The table below lists the minimum direct gaps of 7 crystals of two elements, as calculated with G0W0@PBEsol in VASP. Before these calculations, the structures were relaxed with a different method, r2SCAN. It should be kept in mind that the mean atomic mass follows from the formula alone and is not a computed result.

```
crystal          minimum direct gap (eV)  mean atomic mass (u)
LiF (rock salt)                    13.74                    13
BeF2 (P3_121)                      13.32                    16
Al2O3 (R-3c)                        8.96                    20
Si7Sn (Amm2)                        0.75                    39
SiGe (Ama2)                         0.90                    50
RuS2 (Pa-3)                         0.88                    55
SrS (rock salt)                     4.47                    60
```

The minimum direct gap ranges from 0.75 eV for Si7Sn to 13.74 eV for LiF. On the whole, crystals with a larger minimum direct gap have a lower mean atomic mass. The tendency does not hold in every case. Compare SrS and Si7Sn: the former has the larger minimum direct gap (4.47 eV against 0.75 eV), but its mean atomic mass is higher (60 u against 39 u).